**Table of formation energy and mean nearest-neighbour distance for crystals of space group P2_13**

Here we look at 13 crystals of space group P2_13. The table shows their formation energy and mean nearest-neighbour distance. We calculated these values with PBEsol, using GPAW. The mean atomic mass was not computed by the program. It is simply worked out from the formula.

| crystal | formation energy (eV/atom) | mean atomic mass (u) | mean nearest-neighbour distance (Å) |
|---|---|---|---|
| MnSi | -0.5492 | 42 | 2.27 |
| PdSi | -0.4473 | 67 | 2.56 |
| CoGe | -0.3005 | 66 | 2.36 |
| AlPt | -1.0353 | 111 | 2.60 |
| HfSO | -2.6047 | 76 | 2.24 |
| PtGe | -0.3341 | 134 | 2.57 |
| NiAsS | -0.4279 | 55 | 2.31 |
| AlCo | -0.4334 | 43 | 2.36 |
| RuGe | -0.3265 | 87 | 2.45 |
| NiSi | -0.4902 | 43 | 2.35 |
| BaPtAs | -0.9800 | 136 | 2.72 |
| PtSi | -0.5077 | 112 | 2.45 |
| WSnO4 | -1.8880 | 61 | 1.84 |

Which crystal has the largest mean nearest-neighbour distance? The answer is BaPtAs, with 2.72 Å. The smallest mean nearest-neighbour distance is found for WSnO4, with 1.84 Å. Now compare the mean nearest-neighbour distance with the mean atomic mass. Crystals with a larger mean nearest-neighbour distance mostly have a higher mean atomic mass as well. This is a tendency, not a strict rule. Take AlCo and HfSO as a counterexample. Their mean nearest-neighbour distance values are 2.36 Å and 2.24 Å. Their mean atomic mass values are 43 u and 76 u. So AlCo has the larger mean nearest-neighbour distance, but its mean atomic mass is lower. The series NiSi 2.35 Å, PdSi 2.56 Å, PtSi 2.45 Å shows no steady trend. Going down the group, the mean nearest-neighbour distance changes direction along the way. Compare PdSi and PtGe. Their mean nearest-neighbour distance is almost the same, 2.56 Å and 2.57 Å. Their mean atomic mass is clearly different, 67 u and 134 u.